The following table holds results for 13 crystals that contain selenium, namely their band gaps. These were computed with PBEsol in FLEUR MaX-R8.1. The calculations start from structures that were relaxed earlier with r2SCAN. The mean atomic mass is taken from the formula of each crystal and does not come from the calculations. Not every crystal considered here is necessarily one that can be made, and calculations like these do not settle the question. Some exist only on paper.

| crystal | structure | band gap (eV) | mean atomic mass (u) |
|---|---|---|---|
| YSeF | R-3m | 2.624 | 62 |
| BaYSe2F | P4/mmm | 1.494 | 81 |
| Cd4Te3Se | Pmm2 | 0.396 | 114 |
| BaCu2Se2 | I4/mmm | 0.388 | 84 |
| Pb2SeS | C2/m | 0.316 | 131 |
| Pb3SeS2 | P-3m1 | 0.312 | 127 |
| Pb6SeS5 | P2/m | 0.282 | 124 |
| Ge3Te2Se | C2/m | 0.236 | 92 |
| GaIn3Te2Se2 | C2 | 0.214 | 103 |
| Sn2Pb3Se5 | C2/m | 0.000 | 125 |
| LaAg2SbSe2O2 | P4mm | 0.000 | 83 |
| GeSnSe4 | Cmmm | 0.000 | 85 |
| CdCu2GeSe4 | I-42m | 0.000 | 79 |

The values in the table do not show any clear tendency linking the mean atomic mass with the band gap.